Results for crystals that contain manganese: density, mean nearest-neighbour distance, maximum zone-centre phonon frequency without LO shift and net spin moment per atom

Calculations with PBEsol, carried out in VASP, provided the density, mean nearest-neighbour distance, maximum zone-centre phonon frequency without LO shift and net spin moment per atom of the 6 crystals that contain manganese given in the table.

<table>
<tr><th>crystal</th><th>density (g/cm³)</th><th>mean nearest-neighbour distance (Å)</th><th>max. phonon at Γ, no LO shift (cm⁻¹)</th><th>net moment per atom (μB)</th></tr>
<tr><td>MnTe (rock salt)</td><td>6.961</td><td>2.7923</td><td>166</td><td>2.113</td></tr>
<tr><td>MgMnTe2 (P3m1)</td><td>4.342</td><td>2.7295</td><td>247</td><td>1.249</td></tr>
<tr><td>LiMn (CsCl type)</td><td>3.711</td><td>2.6199</td><td>411</td><td>1.814</td></tr>
<tr><td>MnRu (CsCl type)</td><td>10.098</td><td>2.5542</td><td>231</td><td>1.520</td></tr>
<tr><td>MnCo2Ge (Heusler)</td><td>9.024</td><td>2.4478</td><td>277</td><td>1.250</td></tr>
<tr><td>MnSiO3 (R-3)</td><td>4.626</td><td>1.8314</td><td>761</td><td>0.000</td></tr>
</table>

In general, a larger net spin moment per atom is accompanied by a larger mean nearest-neighbour distance. This trend is not followed by MnRu and MgMnTe2. For MnRu, the net spin moment per atom is 1.520 μB and the mean nearest-neighbour distance is 2.5542 Å, while for MgMnTe2 they are 1.249 μB and 2.7295 Å. Thus the net spin moment per atom of MnRu is larger, but its mean nearest-neighbour distance is smaller. Of the crystals listed, MnTe has the largest net spin moment per atom (2.113 μB) and MnSiO3 the smallest net spin moment per atom (0.000 μB).